Ionisation energy and band gap across films that contain indium

The table below lists the calculated ionisation energy and band gap of 7 films that contain indium. All values were obtained with r2SCAN+D4 in the unnamed code. Relaxation of the crystal structures preceded these calculations and was carried out with PBEsol.

| crystal | crystal structure | film | ionisation energy (eV) | band gap (eV) |
|---|---|---|---|---|
| InF3(11-20) | R-3c | 5.4 Å | 10.135 | 4.3 |
| In2AsP(11-20) | R3m | 4.2 Å | 5.439 | 1.9 |
| In2PN(110) | Pmc2_1 | 13.3 Å | 5.403 | 0.8 |
| GaIn3N4(11-20) | R3m | 8.6 Å | 5.346 | 0.7 |
| AlIn4Sb2P3(010) | R3m | 6.4 Å | 5.216 | 0.6 |
| GaInSb2(11-20) | R3m | 4.5 Å | 5.017 | 1.3 |
| GaIn2Sb2As(010) | Imm2 | 13.3 Å | 4.630 | 0.3 |

Read row by row, the table suggests that the band gap mostly follows the ionisation energy upward. The tendency does not hold everywhere. For GaIn3N4(11-20), the ionisation energy is 5.346 eV, above the 5.017 eV of GaInSb2(11-20), but the band gap of GaIn3N4(11-20), 0.7 eV, is smaller than that of GaInSb2(11-20), 1.3 eV.